This table gives calculated values of the distance to the site's neighbours and density of states near the Fermi level for 15 point defects in crystals that contain tellurium. The calculations were carried out with r2SCAN in the unnamed plane-wave code.

```json
[
  {"crystal": "ThGeTe", "crystal structure": "I4/mmm", "defect": "P-doped, cell of 30 atoms", "mean distance to neighbours (Å)": 3.4433, "DOS within 0.4 eV of the Fermi level (states/eV per atom)": 0.2},
  {"crystal": "Ta5Te2", "crystal structure": "–", "defect": "Sb-doped, sheet, cell of 28 atoms", "mean distance to neighbours (Å)": 3.1252, "DOS within 0.4 eV of the Fermi level (states/eV per atom)": 0.6},
  {"crystal": "CuTe", "crystal structure": "–", "defect": "As-doped, sheet, cell of 32 atoms", "mean distance to neighbours (Å)": 2.4891, "DOS within 0.4 eV of the Fermi level (states/eV per atom)": 0.4},
  {"crystal": "PdTe2", "crystal structure": "CdI2 type", "defect": "Cu-doped, cell of 27 atoms", "mean distance to neighbours (Å)": 2.7188, "DOS within 0.4 eV of the Fermi level (states/eV per atom)": 0.5},
  {"crystal": "Ge2Te3", "crystal structure": "–", "defect": "25% Al, sheet", "mean distance to neighbours (Å)": 2.5656, "DOS within 0.4 eV of the Fermi level (states/eV per atom)": 0.4},
  {"crystal": "FeTe2", "crystal structure": "Pnnm", "defect": "Sb-doped, cell of 24 atoms", "mean distance to neighbours (Å)": 2.5792, "DOS within 0.4 eV of the Fermi level (states/eV per atom)": 0.3},
  {"crystal": "GaTe", "crystal structure": "rock salt", "defect": "Se-doped, cell of 32 atoms", "mean distance to neighbours (Å)": 2.8342, "DOS within 0.4 eV of the Fermi level (states/eV per atom)": 0.4},
  {"crystal": "In4Te3", "crystal structure": "R-3m", "defect": "8.33% Cl", "mean distance to neighbours (Å)": 3.2102, "DOS within 0.4 eV of the Fermi level (states/eV per atom)": 0.4},
  {"crystal": "Ag4TeSe5", "crystal structure": "I4/m", "defect": "Cl-doped, cell of 30 atoms", "mean distance to neighbours (Å)": 2.8655, "DOS within 0.4 eV of the Fermi level (states/eV per atom)": 0.4},
  {"crystal": "Ag3BiTe4", "crystal structure": "C2/m", "defect": "P-doped, cell of 24 atoms", "mean distance to neighbours (Å)": 2.7796, "DOS within 0.4 eV of the Fermi level (states/eV per atom)": 0.4},
  {"crystal": "PtTe2", "crystal structure": "CdI2 type", "defect": "Al-doped, cell of 27 atoms", "mean distance to neighbours (Å)": 2.7479, "DOS within 0.4 eV of the Fermi level (states/eV per atom)": 0.3},
  {"crystal": "GeSn2Te4", "crystal structure": "P-1", "defect": "Sb-doped, cell of 35 atoms", "mean distance to neighbours (Å)": 3.0768, "DOS within 0.4 eV of the Fermi level (states/eV per atom)": 0.4},
  {"crystal": "Sn4TeSe2S5", "crystal structure": "Cm", "defect": "Bi-doped, cell of 24 atoms", "mean distance to neighbours (Å)": 2.8839, "DOS within 0.4 eV of the Fermi level (states/eV per atom)": 0.2},
  {"crystal": "NiTe", "crystal structure": "NiAs type", "defect": "Cu-doped, +0.5% biaxial strain in the (0001) plane, cell of 32 atoms", "mean distance to neighbours (Å)": 2.6969, "DOS within 0.4 eV of the Fermi level (states/eV per atom)": 0.6},
  {"crystal": "ZrTe", "crystal structure": "WC type", "defect": "Se-doped, cell of 36 atoms", "mean distance to neighbours (Å)": 2.8430, "DOS within 0.4 eV of the Fermi level (states/eV per atom)": 0.2}
]
```

In this set, P-doped ThGeTe stands at the top in distance to the site's neighbours, with 3.4433 Å, and As-doped CuTe at the bottom, with 2.4891 Å. Sorting the crystals by distance to the site's neighbours reveals no consistent pattern in their density of states near the Fermi level. Although Se-doped GaTe and Se-doped ZrTe are almost equal in distance to the site's neighbours, at 2.8342 Å and 2.8430 Å, their density of states near the Fermi level differs markedly: 0.4 states/eV per atom against 0.2 states/eV per atom.